## Computed mean nearest-neighbour distance and band gap across films that contain oxygen

Listed below are the mean nearest-neighbour distance and band gap of 9 films that contain oxygen. The numbers come from calculations with PBEsol as the method and the unnamed code as the code.

| crystal | crystal structure | film | mean nearest-neighbour distance (Å) | band gap (eV) |
|---|---|---|---|---|
| SrBi2O6(11-20) | P-31m | 11.1 Å | 2.12 | 0.87 |
| In2O3(010) | Pbcn | 11.0 Å | 2.11 | 0.35 |
| ZrTi2N2O(110) | I4mm | 4.4 Å | 2.10 | 0.00 |
| NaCr2Ag3O4(10-10) | – | 10 Å, Na at the surface | 2.03 | 0.00 |
| Ti6NO2(11-20) | P-31m | 7.7 Å | 2.02 | 0.00 |
| SnO2(0001) | P3_221 | 8.4 Å | 1.96 | 1.81 |
| IrO2(110) | rutile | 6.3 Å | 1.95 | 0.00 |
| NbGaO4(001) | P2/c | 9.9 Å | 1.88 | 2.58 |
| NiWO4(010) | P2/c | 5.6 Å | 1.81 | 0.68 |

For this set of crystals, knowing the band gap says little about the mean nearest-neighbour distance.